**Bulk modulus and Young's modulus in crystals that contain oxygen**

Listed are 11 crystals that contain oxygen with their bulk modulus and Young's modulus, as calculated with PET-MAD-S 1.6 in UPET 0.3.1.

| crystal | bulk modulus (GPa) | Young's modulus (GPa) |
|---|---|---|
| BaSO4 (Cmcm) | 48 | 43 |
| GeO2 (P3_121) | 39 | 64 |
| LuAgAs4O12 (P-1) | 43 | 68 |
| MgZnO2 (Pmn2_1) | 122 | 103 |
| NaCo2AgO4 (C2/m) | 168 | 148 |
| Sr2VInO6 (P4/mmm) | 151 | 218 |
| TiWO4 (Cmmm) | 241 | 236 |
| BaZrO3 (cubic perovskite) | 153 | 244 |
| NbVMo2O8 (P2/m) | 234 | 295 |
| ZrSiO4 (Cmmm) | 251 | 347 |
| WSi2GeO8 (C2/m) | 257 | 370 |

The Young's modulus ranges from 43 GPa for BaSO4 to 370 GPa for WSi2GeO8. A higher Young's modulus tends to go with a higher bulk modulus. Although the Young's modulus of GeO2 is higher than that of BaSO4 (64 GPa against 43 GPa), its bulk modulus is lower (39 GPa against 48 GPa).